**Computed maximum atomic spin moment and maximum gap near the Fermi level for a set of point defects in crystals that contain oxygen**

The table below lists the maximum atomic spin moment and maximum gap near the Fermi level of 6 point defects in crystals that contain oxygen, all calculated with PBE in CP2K 2026.2. The structures themselves come from an earlier relaxation with PBEsol, not from the method used for the properties.

\begin{tabular}{lrrrr}
\hline
crystal & crystal structure & defect & max. spin moment of an atom (μB) & max. gap near the Fermi level (eV) \\
\hline
SiO2 & P1 & 12.5\% Bi & 0.3 & 4.0 \\
ZrHf3O8 & Pmm2 & 6.25\% N & 0.7 & 3.0 \\
BaTiO3 & P4mm & O vacancy (next to 2 Ti), cell of 29 atoms & 0.0 & 2.2 \\
AlFeBi2O6 & R3 & Sc-doped, cell of 40 atoms & 4.1 & 1.1 \\
Ta2O5 & Pbam & As-doped, cell of 28 atoms & 0.9 & 1.1 \\
HfTi3O8 & P2/m & V-doped, cell of 24 atoms & 1.1 & 1.0 \\
\hline
\end{tabular}

The maximum atomic spin moment runs against the maximum gap near the Fermi level here. In most pairs of crystals, the one with the larger maximum gap near the Fermi level has the smaller maximum atomic spin moment. Not every pair follows this pattern. Compare SiO2 with 12.5% Bi and the O vacancy in BaTiO3: SiO2 with 12.5% Bi has the larger maximum gap near the Fermi level, 4.0 eV to 2.2 eV, and still its maximum atomic spin moment, 0.3 μB, is larger than the 0.0 μB of the O vacancy in BaTiO3. Of all the crystals in the table, SiO2 with 12.5% Bi has the largest maximum gap near the Fermi level, at 4.0 eV, and V-doped HfTi3O8 the smallest maximum gap near the Fermi level, at 1.0 eV.